Each of the 19 crystals of three elements in the table has its Debye temperature, heat capacity at 300 K, bulk modulus and Grüneisen parameter from a calculation with PBEsol, run in VASP.

\begin{tabular}{lrrrrr}
\hline
crystal & structure & elastic Debye temperature (K) & isobaric heat capacity at 300 K (J/(K·mol of atoms)) & bulk modulus (GPa) & Grüneisen parameter at 300 K \\
\hline
MgNi2Sn & Heusler & 365 & 24.4 & 129.50 & 2.2 \\
Na4ICl3 & Pm-3m & 245 & 26.4 & 22.30 & 2.1 \\
TiAlNi2 & Heusler & 481 & 23.7 & 179.99 & 1.9 \\
Zr3TaC4 & Pm-3m & 675 & 19.0 & 263.11 & 1.8 \\
CaNi2Ge2 & I4/mmm & 340 & 24.3 & 98.81 & 1.8 \\
TlSbTe2 & R-3m & 178 & 25.4 & 36.65 & 1.7 \\
Al8Ru3Os & Immm & 596 & 21.8 & 185.31 & 1.7 \\
Sc3ZrN4 & Pm-3m & 856 & 19.1 & 231.50 & 1.7 \\
Ta2NbN3 & P-6m2 & 657 & 18.6 & 355.99 & 1.5 \\
Zr2AlB6 & R-3m & 934 & 16.3 & 229.46 & 1.5 \\
Ca3Tl2Cd & P-3m1 & 200 & 25.4 & 37.17 & 1.5 \\
RbScSe2 & R-3m & 269 & 24.5 & 43.21 & 1.4 \\
Sc3TlC & Pm-3m & 461 & 21.9 & 105.66 & 1.3 \\
Sc3TlB & Pm-3m & 381 & 23.0 & 81.88 & 1.3 \\
Al4PN3 & P-43m & 747 & 17.6 & 155.85 & 0.8 \\
Ga3BAs4 & P-43m & 380 & 22.3 & 81.49 & 0.8 \\
GaAl3As4 & R3m & 366 & 22.4 & 71.56 & 0.6 \\
In4AsP3 & I-42m & 278 & 23.0 & 63.64 & 0.5 \\
ScVO4 & Cmcm & 520 & 18.4 & 86.51 & 0.5 \\
\hline
\end{tabular}

Of all entries, Na4ICl3 shows the highest heat capacity at 300 K and Zr2AlB6 the lowest heat capacity at 300 K. As a rule, though not without exceptions, a higher heat capacity at 300 K goes with a lower Debye temperature in this table.

TiAlNi2 and Ga3BAs4 go against the tendency. With 23.7 J/(K·mol of atoms) against 22.3 J/(K·mol of atoms), the heat capacity at 300 K of TiAlNi2 is higher, while its Debye temperature, 481 K, is higher than that of Ga3BAs4, 380 K. For the heat capacity at 300 K, the mean is 18.1 J/(K·mol of atoms) over the 3 crystals that contain zirconium and 22.7 J/(K·mol of atoms) over all others.